The table below gives the calculated band gap and effective electron mass of 6 crystals that contain phosphorus, obtained with optB88-vdW in CP2K 2026.2.

```
crystal            band gap (eV)  electron mass (mₑ)
AlPS4 (I-4)                  2.1                0.78
Al3AsP2 (P3m1)               1.5                0.33
Al6GaAs6P (R3m)              1.3                0.11
Al5GaInAs6P (Cm)             1.1                0.09
Al3InAs2P2 (P3m1)            0.9                0.13
AlIn2AsP2 (Cm)               0.6                0.06
```

Crystals with a larger band gap tend to have a larger effective electron mass as well. Not every pair fits. Al6GaAs6P has a band gap of 1.3 eV and Al3InAs2P2 one of 0.9 eV, yet the effective electron mass of Al6GaAs6P (0.11 mₑ) is smaller than that of Al3InAs2P2 (0.13 mₑ). Averaged over the 3 crystals that contain indium, the band gap is 0.9 eV. For the others it is 1.6 eV. The band gap ranges from 0.6 eV for AlIn2AsP2 to 2.1 eV for AlPS4.